The following table gives the band gap and maximum atomic spin moment of 9 crystals of space group C2/c. The values are results of PBE calculations carried out in GPAW. Unlike the other quantities, the mean atomic mass requires no calculation beyond the formula.

| crystal | band gap (eV) | mean atomic mass (u) | max. spin moment of an atom (μB) |
|---|---|---|---|
| KCoS2 | 0.0 | 41 | 1.11 |
| Co2Ir | 0.0 | 103 | 1.60 |
| Co4B3 | 0.0 | 38 | 0.34 |
| KFeSe2 | 0.0 | 63 | 2.43 |
| NaTiSi2O6 | 0.2 | 22 | 0.75 |
| KCrS2 | 0.2 | 39 | 1.41 |
| KFeTe2 | 0.3 | 88 | 2.83 |
| CsFeTe2 | 0.4 | 111 | 2.90 |
| KFeS2 | 0.6 | 40 | 2.71 |

The largest maximum atomic spin moment belongs to CsFeTe2 (2.90 μB) and the smallest to Co4B3 (0.34 μB). On the whole, the maximum atomic spin moment is larger where the mean atomic mass is higher. An exception is Co2Ir: its mean atomic mass is higher than that of KFeS2 (103 u against 40 u), yet its maximum atomic spin moment is smaller (1.60 μB against 2.71 μB). It is common for PBE to give band gaps below the measured values.